Table: distance to the site's neighbours and change in volume per atom of point defects in crystals that contain platinum

For 9 point defects in crystals that contain platinum, the table lists distance to the site's neighbours and change in volume per atom. These are calculated values, obtained with PET-OMAD-S in UPET 0.3.1.

| crystal | crystal structure | defect | mean distance to neighbours (Å) | change in volume (%) |
|---|---|---|---|---|
| GaInPt | half-Heusler | Zn-doped, cell of 24 atoms | 2.57 | -1.615 |
| PdPt3Si2Ge2 | Pm | 25% Ga | 2.64 | -0.430 |
| AlPtMo6 | Pm-3 | Si-doped, cell of 32 atoms | 2.73 | -0.412 |
| PtAs | NiAs type | 12.5% Ge | 2.57 | -0.363 |
| CaPt2 | cubic Laves | Zn-doped, cell of 24 atoms | 2.61 | -0.187 |
| Pt3W | I4/mmm | 11.1% Re | 2.77 | -0.172 |
| Al6CuPt2 | P-3m1 | 16.7% Ge | 2.79 | 0.135 |
| LiMg2Pt | R-3m | 25% Pd, +2% biaxial strain in the (111) plane | 2.82 | 0.255 |
| In2Pt | antifluorite | 6.25% Sn | 2.96 | 1.586 |

Broadly, the larger the distance to the site's neighbours, the larger the change in volume per atom, though the rule is not strict. PdPt3Si2Ge2 with 25% Ga has a larger distance to the site's neighbours than PtAs with 12.5% Ge (2.64 Å against 2.57 Å), but its change in volume per atom, -0.430 %, is smaller than that of PtAs with 12.5% Ge, -0.363 %. In2Pt with 6.25% Sn has the largest change in volume per atom in the table, at 1.586 %, and Zn-doped GaInPt the smallest, at -1.615 %.